## The band gaps of crystals that contain calcium

The table below lists the calculated band gaps of 8 crystals that contain calcium, obtained with GLLB-SC in GPAW. Before these calculations, all structures were relaxed with PBE. The mean atomic mass is not a calculated result but follows directly from the chemical formula.

| crystal | band gap (eV) | mean atomic mass (u) |
|---|---|---|
| CaBi2O4 (Imma) | 3.2 | 74.58 |
| BaSrCaMgSi2O8 (P3m1) | 8.4 | 33.82 |
| Ca2HN (P-3m1) | 4.0 | 23.79 |
| CaAlF5 (C2/c) | 12.9 | 23.15 |
| CaBi2O4 (Cmcm) | 2.5 | 74.58 |
| Ca3Ga2N4 (C2/c) | 3.6 | 35.08 |
| CaTiO3 (R3m) | 4.5 | 27.19 |
| BaCaCl2F2 (R-3m) | 7.5 | 47.72 |

In this set the band gap and the mean atomic mass pull in opposite directions: where the band gap is larger, the mean atomic mass is mostly lower. BaSrCaMgSi2O8 does not fit this tendency: its band gap is larger than that of Ca2HN (8.4 eV against 4.0 eV), yet its mean atomic mass is higher (33.82 u against 23.79 u). At one end of the range sits CaAlF5, with a band gap of 12.9 eV. At the other end is CaBi2O4 (Cmcm), with 2.5 eV.